For 10 point defects in crystals that contain gold, maximum shift of a host atom, defect formation energy and density of states near the Fermi level were calculated with PBE in VASP 6.6.1 and are tabulated below.

| crystal | crystal structure | defect | max. shift of a host atom (Å) | defect formation energy (eV) | DOS within 0.4 eV of the Fermi level (states/eV per atom) |
|---|---|---|---|---|---|
| Mg5Au | R32 | Mg vacancy (next to 2 Au and 10 Mg), cell of 23 atoms | 0.2 | 0.7 | 0.374 |
| ScAu3 | P6_3/mmc | Au interstitial, cell of 25 atoms | 0.6 | 2.9 | 0.490 |
| InAuPd3Sn | P3m1 | In vacancy, cell of 35 atoms | 0.5 | 1.7 | 0.439 |
| YCu4Au | F-43m | Y-on-Cu antisite, cell of 24 atoms | 0.1 | 1.3 | 0.393 |
| InCuAu2 | P4/mmm | In-on-Au antisite, +1% biaxial strain in the (001) plane, cell of 32 atoms | 0.2 | 0.6 | 0.300 |
| Mg2Cu3Au | R-3m | Cu vacancy, −0.75% biaxial strain in the (0001) plane, cell of 23 atoms | 0.1 | 0.7 | 0.366 |
| CuAu | P4/mmm | Au-on-Cu antisite, cell of 32 atoms | 0.1 | 0.2 | 0.299 |
| MnAlAu2 | Heusler | Au vacancy, cell of 31 atoms | 0.1 | 0.9 | 0.419 |
| CuAuSn2 | R3 | Cu vacancy (site 2 of 3), cell of 23 atoms | 0.1 | 0.3 | 0.385 |
| AgAu | R-3m | Au-on-Ag antisite, cell of 32 atoms | 0.0 | -0.1 | 0.282 |

The density of states near the Fermi level spans from 0.282 states/eV per atom for the Au-on-Ag antisite in AgAu to 0.490 states/eV per atom for the Au interstitial in ScAu3. Broadly, a crystal with a higher density of states near the Fermi level also has a higher defect formation energy. This does not hold for the Cu vacancy in CuAuSn2 and the Cu vacancy in Mg2Cu3Au. Although the Cu vacancy in CuAuSn2 has the higher density of states near the Fermi level (0.385 states/eV per atom against 0.366 states/eV per atom), its defect formation energy of 0.3 eV is lower than the 0.7 eV of the Cu vacancy in Mg2Cu3Au.

The defects are neutral, and their energies are for atoms exchanged with the pure elements.